Crystals that contain silicon and their calculated Debye temperature, elastic constant C44 and estimated Vickers hardness

The following table reports calculated values of the Debye temperature, elastic constant C44 and estimated Vickers hardness for 13 crystals that contain silicon, obtained at the PET-OMat-S level in UPET 0.3.1.

| crystal | elastic Debye temperature (K) | C44 (GPa) | estimated Vickers hardness (GPa) |
|---|---|---|---|
| Si3GeSn2 (P3m1) | 257.33 | 23.3 | 3 |
| Si3Ge4Sn3 (R3m) | 305.72 | 31.9 | 5 |
| Si2Ge3Sn (I-4m2) | 335.02 | 48.2 | 6 |
| Si7Sn (P-4m2) | 480.12 | 59.6 | 7 |
| Si7Ge3 (I-4m2) | 492.72 | 66.0 | 8 |
| Si14GeSn (P-4m2) | 523.20 | 67.3 | 8 |
| Si14SnC (P-42m) | 553.73 | 69.5 | 9 |
| Si9C (I-4) | 663.82 | 83.5 | 10 |
| Si5GeSnC5 (P3) | 773.79 | 98.6 | 19 |
| Si2GeC3 (P6_3mc) | 933.56 | 143.3 | 25 |
| Si4GeC5 (R3m) | 1005.81 | 150.1 | 26 |
| SiGe5N8 (R-3m) | 829.08 | 152.4 | 27 |
| Si4GeC5 (I-4) | 1004.82 | 219.4 | 26 |

In most of these crystals a higher elastic constant C44 is matched by a higher estimated Vickers hardness, although this holds as a tendency rather than a rule. One departure from the trend concerns Si4GeC5 (I-4) and SiGe5N8. Although the elastic constant C44 of Si4GeC5 (I-4) is higher, at 219.4 GPa compared with 152.4 GPa, its estimated Vickers hardness is lower, 26 GPa against 27 GPa.